Computed minimum direct gap, effective electron mass and effective hole mass for a set of crystals that contain oxygen

For 6 crystals that contain oxygen, the minimum direct gap, effective electron mass and effective hole mass were calculated with WC in SIESTA, and the table gathers the results. Before these calculations, the crystal structures were relaxed with HSE06. Unlike the other columns, the mean atomic mass comes straight from the formula rather than from the calculations.

| crystal | structure | minimum direct gap (eV) | electron mass (mₑ) | hole mass (mₑ) | mean atomic mass (u) |
|---|---|---|---|---|---|
| BaTiAl2O6 | R32 | 1.814 | 0.98 | 1.01 | 34 |
| BaZrAl2O6 | R32 | 3.127 | 1.01 | 1.03 | 38 |
| BaHfAl2O6 | R32 | 3.228 | 0.55 | 1.04 | 47 |
| Ta2O5 | C2/m | 3.305 | 0.72 | 1.24 | 63 |
| BaTiO3 | Amm2 | 2.839 | 0.78 | 1.38 | 47 |
| ScZrTaO6 | P4_2nm | 3.316 | 1.35 | 1.97 | 46 |

The largest minimum direct gap in the table belongs to ScZrTaO6, at 3.316 eV, and the smallest minimum direct gap to BaTiAl2O6, at 1.814 eV. A larger minimum direct gap generally goes with a larger effective hole mass here, although individual crystals may not follow it.

BaHfAl2O6 and BaTiO3 do not fit the pattern. The minimum direct gap of BaHfAl2O6, 3.228 eV, is larger than that of BaTiO3, 2.839 eV, but its effective hole mass is smaller: 1.04 mₑ versus 1.38 mₑ. Ta2O5 and ScZrTaO6 have nearly the same minimum direct gap, 3.305 eV and 3.316 eV, yet their effective hole masses differ clearly: 1.24 mₑ against 1.97 mₑ.